Calculated elastic constant C13 and elastic constant C12 of crystals of four elements

This table contains calculated elastic constant C13 and elastic constant C12 for 9 crystals of four elements. Method: MACE-MPA-0. Code: MACE 0.3.16.

| crystal | structure | C13 (GPa) | C12 (GPa) |
|---|---|---|---|
| TaVMoC3 | P3m1 | 240.49 | 220.3 |
| TaSi2BiO8 | I-4m2 | 136.37 | 85.1 |
| YSc2InN4 | R-3m | 90.08 | 111.2 |
| Mg2Ga3InO8 | R-3m | 88.19 | 107.5 |
| Zr2HfTiSe8 | P-42m | 57.26 | 56.4 |
| Al2GaB3As6 | P3m1 | 43.50 | 52.7 |
| CuSiAsS | R3m | 34.99 | 52.5 |
| Li4Fe4BiAs3 | P4mm | 32.32 | 22.1 |
| CaAlCuSb2 | P3m1 | 26.60 | 38.9 |

Crystals with a higher elastic constant C12 tend to have a higher elastic constant C13. An exception is YSc2InN4: its elastic constant C12 is higher than that of TaSi2BiO8 (111.2 GPa against 85.1 GPa), yet its elastic constant C13 is lower (90.08 GPa against 136.37 GPa). Crystals that contain arsenic (3 in the table) average 36.94 GPa in elastic constant C13, against 106.50 GPa for the others. Of the crystals listed, TaVMoC3 has the highest elastic constant C13 (240.49 GPa) and CaAlCuSb2 the lowest (26.60 GPa).